**Density of states near the Fermi level and degree of spin polarisation near the Fermi level of crystals of space group P-6m2**

I calculated density of states near the Fermi level and degree of spin polarisation near the Fermi level for 9 crystals of space group P-6m2 with r2SCAN+rVV10, using VASP. The results are collected in the table below. I took the crystal structures from a previous relaxation with PBE.

| crystal | DOS within 0.2 eV of the Fermi level (states/eV per atom) | degree of spin polarisation (%) |
|---|---|---|
| Fe2BiP | 0.87 | 41 |
| Cr2AsP | 0.53 | 42 |
| Cr6GaBi | 0.85 | 47 |
| Cr2BiP | 0.47 | 13 |
| Cr2SbP | 0.40 | 16 |
| Ru4SiGe | 0.89 | 48 |
| Co6WMo | 0.64 | 21 |
| Mn6GaBi | 0.70 | 26 |
| GaFe6Bi | 0.53 | 38 |

Sorting by density of states near the Fermi level shows a tendency: the crystals with a higher density of states near the Fermi level mostly have a higher degree of spin polarisation near the Fermi level. An exception is Mn6GaBi: its density of states near the Fermi level (0.70 states/eV per atom) is higher than that of Cr2AsP (0.53 states/eV per atom), yet its degree of spin polarisation near the Fermi level (26 %) is lower than that of Cr2AsP (42 %).